**Computed density, shear modulus and elastic constant C13 across crystals of space group R3m**

Here you will find 13 crystals of space group R3m with their density, shear modulus and elastic constant C13, each value calculated using PET-OMAD-S as implemented in UPET.

```
crystal         density (g/cm³)  shear modulus (GPa)  C13 (GPa)
TiTaVC2                   8.882                  117        120
YSc3In3N7                 6.484                  106         95
Ga4In4Bi4Sb3As            6.458                   18         25
Zn6HgTe7                  6.099                   20         29
GaIn3Sb4                  5.656                   21         25
Si3Sn2C5                  5.065                  118         66
ZnCd3SeS3                 4.989                   20         43
Ga2CS                     4.828                   57         35
B5Sb2P3                   4.648                   95         56
Al3In2As2P3               3.936                   33         38
MgZn2CdS4                 3.842                   23         45
LiSiGe                    3.233                   29         -1
Si7Sn                     3.031                   40         44
```

Crystals with a higher elastic constant C13 tend to have a higher shear modulus as well, though the trend has exceptions. There are exceptions, MgZn2CdS4 among them. Its elastic constant C13 (45 GPa) is higher than that of Ga2CS (35 GPa), while its shear modulus (23 GPa) is lower than that of Ga2CS (57 GPa).

The same kind of exception appears for ZnCd3SeS3 and LiSiGe. The elastic constant C13 of ZnCd3SeS3 is higher (43 GPa against -1 GPa for LiSiGe), and still its shear modulus is lower, with 20 GPa compared with 29 GPa. If you separate out the 3 crystals that contain carbon, their mean elastic constant C13 comes to 74 GPa. The remaining crystals have a mean of 40 GPa.